**Effective hole mass and band gap of crystals that contain tellurium**

Listed below are the effective hole mass and band gap of 17 crystals that contain tellurium, as calculated with LDA in PySCF. All structures were first relaxed with rev-vdW-DF2, and these relaxed structures were used here. The mean atomic mass is not a result of the calculations. It follows directly from the chemical formula.

```
crystal       structure  hole mass (mₑ)  mean atomic mass (u)  band gap (eV)
Mo4Te5Se3            Pm           1.212                 104.9            0.6
W4Te7Se            P3m1           1.119                 142.3            0.6
WTe2                R3m           1.080                 146.3            0.9
W2TeSe3           P-3m1           0.938                 122.0            0.7
WTeS                 Cm           0.916                 114.5            0.8
Ge3SnTe2S2           Pm           0.658                  82.0            0.5
Sc2Ge2Te5         P-3m1           0.570                  97.0            0.4
W2Te3Se           P-3m1           0.562                 138.2            0.6
Ge4TeSeS2            Pm           0.480                  70.2            0.6
Ge7SnTeSe5S2         Pm           0.447                  75.9            0.6
Ge7SnTe2Se5S         Pm           0.406                  81.8            0.5
GeSnTeSe         Pmc2_1           0.250                  99.5            0.5
Ge2TeS              R3m           0.219                  76.2            0.5
GeBi4Te7          P-3m1           0.069                 150.1            0.4
Ge2Bi3SbTe8          Pm           0.066                 136.8            0.4
GeBiSbTe4           R3m           0.058                 130.5            0.3
GeBiSbTe4          C2/m           0.052                 130.5            0.3
```

On the whole, effective hole mass follows band gap: where the band gap is larger, the effective hole mass tends to be larger. Against this tendency, WTeS has a larger band gap than Mo4Te5Se3 (0.8 eV against 0.6 eV) but a smaller effective hole mass (0.916 mₑ against 1.212 mₑ). The 11 crystals that contain germanium have a mean effective hole mass of 0.298 mₑ. For the others, the mean is 0.971 mₑ. The largest effective hole mass in the table belongs to Mo4Te5Se3, at 1.212 mₑ, and the smallest to GeBiSbTe4 (C2/m), at 0.052 mₑ.